Table of effective electron mass and band gap for crystals that contain oxygen

Calculations with WC in SIESTA were carried out for 12 crystals that contain oxygen, and the resulting effective electron mass and band gap are collected in the table. Geometries were taken from a previous relaxation with PBEsol.

| crystal | structure | electron mass (mₑ) | band gap (eV) |
|---|---|---|---|
| Sr3HfTiO7 | I4mm | 0.639 | 1.829 |
| TiGe2SnO6 | P4mm | 0.482 | 1.065 |
| AlCuO2 | Pna2_1 | 0.555 | 0.678 |
| MgGa4CdO8 | R3m | 0.213 | 1.377 |
| AlGaCu2O4 | P-3m1 | 0.522 | 1.389 |
| LuVO4 | I4_1/amd | 1.072 | 2.871 |
| Na2TaNbO6 | R3 | 0.599 | 2.507 |
| NaLaTi2O6 | P4/mmm | 0.587 | 1.915 |
| Sr2HfSnO6 | I4/m | 0.379 | 4.051 |
| NaLaHf2O6 | P4/mmm | 0.578 | 3.455 |
| PbZrO3 | P4mm | 0.325 | 2.100 |
| SiGeO4 | I4_1md | 0.368 | 2.816 |

Of all entries, Sr2HfSnO6 has the largest band gap, at 4.051 eV, while AlCuO2 has the smallest band gap, at 0.678 eV. In this set of crystals, effective electron mass and band gap do not appear to be related in any clear way. A pair with nearly identical effective electron mass is NaLaTi2O6 and NaLaHf2O6, at 0.587 mₑ and 0.578 mₑ. Their values of band gap, 1.915 eV and 3.455 eV, are quite different. A mean band gap of 3.112 eV is obtained for the 3 crystals that contain hafnium, compared with 1.858 eV for the others.